Calculated formation energy, minimum optical phonon frequency, volume per atom and maximum zone-centre phonon frequency without LO shift of crystals of four elements

For 11 crystals of four elements, the formation energy, minimum optical phonon frequency, volume per atom and maximum zone-centre phonon frequency without LO shift were calculated with PBEsol in VASP 6.6.1. The results follow.

```
crystal      structure  formation energy (eV/atom)  min. optical phonon at Γ (cm⁻¹)  volume per atom (Å³)  max. phonon at Γ, no LO shift (cm⁻¹)
Sr2HfTiO6        Fm-3m                       −3.38                          −136.05                12.741                                   855
LuScSi2O7           C2                       −3.33                           123.23                11.876                                  1097
Mg4TiSnO8         P2/m                       −2.64                           −99.73                10.654                                   698
K2NbVO6          Fm-3m                       −2.43                          −353.58                11.713                                   845
MgZnGe2O6         C2/c                       −1.95                            92.40                11.062                                   811
Zn4TeSeS2         Pmm2                       −0.64                            52.03                22.039                                   302
MgGe2SeS2       I4/mmm                       −0.60                           −89.14                19.474                                   227
Ga3In2As2P3        R3m                       −0.26                            37.18                23.214                                   361
In4SbAs2P           Cm                       −0.14                            35.88                29.019                                   299
Al2B3As2P3        Imm2                       −0.14                            74.60                15.642                                   687
AlSbPN            P3m1                       −0.06                           124.03                18.917                                   596
```

- AlSbPN shows the highest formation energy of the set, −0.06 eV/atom, and Sr2HfTiO6 the lowest, −3.38 eV/atom.
- Crystals with a higher maximum zone-centre phonon frequency without LO shift tend to have a lower formation energy.
- An exception is AlSbPN. With a higher maximum zone-centre phonon frequency without LO shift than MgGe2SeS2 (596 cm⁻¹ and 227 cm⁻¹), it has the higher formation energy (−0.06 eV/atom and −0.60 eV/atom).
- Crystals that contain oxygen, 5 in number, show a mean formation energy of −2.75 eV/atom, while the others show −0.31 eV/atom.
- Mg4TiSnO8 and Al2B3As2P3 have nearly the same maximum zone-centre phonon frequency without LO shift, 698 cm⁻¹ and 687 cm⁻¹, but clearly different formation energies, −2.64 eV/atom and −0.14 eV/atom.

Imaginary phonon frequencies are listed here as negative values. A structure with one or more of them is not stable in this form.